### Net spin moments per atom of crystals that contain fluorine

The table holds calculated net spin moments per atom of 13 crystals that contain fluorine. Method: PBE+U. Program: VASP. No calculation is needed for the mean atomic mass. The formula gives it.

```
crystal,structure,mean atomic mass (u),net moment per atom (μB)
RbCoHg3F9,P-6c2,65.51,0.214
MnAu2F6,P4_2/mnm,62.54,0.333
Cs3FeCo2F9,P6_3/mmc,49.56,0.667
CsNiRhF6,Imma,45.39,0.000
Co5AgF12,Cmmm,35.03,0.195
Rb2TiNi3F12,R-3m,34.60,0.111
RbKCrF5,C2/m,33.94,0.000
MnFeF4,P-4m2,31.13,0.000
LiNiCuF4,Imma,29.31,0.286
KNaNiF4,P4/mmm,28.11,0.000
KNa2Co2F7,Fmmm,27.99,0.000
SrLiMn2F11,I4/mcm,27.56,0.400
Li2VMnF7,Imma,22.98,0.273
```

Of the crystals in the table, 3 contain potassium. Mean net spin moment per atom of this group: 0.000 μB. Mean net spin moment per atom of the others: 0.248 μB. Here the net spin moment per atom says little about the mean atomic mass. No clear trend is seen.